# Calculated elastic constant C12 and longitudinal speed of sound of elemental crystals

For this part of the work we calculated the elastic constant C12 and longitudinal speed of sound of 15 elemental crystals, using PBEsol as implemented in the unnamed plane-wave code, and the results are collected in the table below.

| crystal | structure | C12 (GPa) | longitudinal speed of sound (km/s) |
|---|---|---|---|
| Si | R-3 | 48.30 | 7.95 |
| Ge | R-3 | 38.65 | 4.57 |
| La | P6_3/mmc | 16.57 | 2.78 |
| Ti | hcp | 92.88 | 6.15 |
| Y | P6_3/mmc | 27.69 | 4.01 |
| Se | P3_121 | 10.16 | 3.15 |
| Ge | P6_3/mmc | 36.79 | 4.91 |
| Ag | P6_3/mmc | 103.15 | 3.93 |
| C | I4/mmm | 182.52 | 17.08 |
| Tc | hcp | 243.76 | 6.77 |
| Re | hcp | 285.90 | 5.51 |
| Sn | P6_3/mmc | 29.44 | 3.58 |
| Sn | R-3 | 30.67 | 3.07 |
| C | diamond | 139.61 | 18.02 |
| Au | P6_3/mmc | 167.33 | 3.30 |

Looking across the table, the longitudinal speed of sound and the elastic constant C12 mostly move together, so that a higher longitudinal speed of sound usually comes with a higher elastic constant C12. The comparison between Ge (P6_3/mmc) and Au runs the other way. Although the longitudinal speed of sound of Ge (P6_3/mmc) is higher, at 4.91 km/s against 3.30 km/s, its elastic constant C12 is lower, at 36.79 GPa against 167.33 GPa.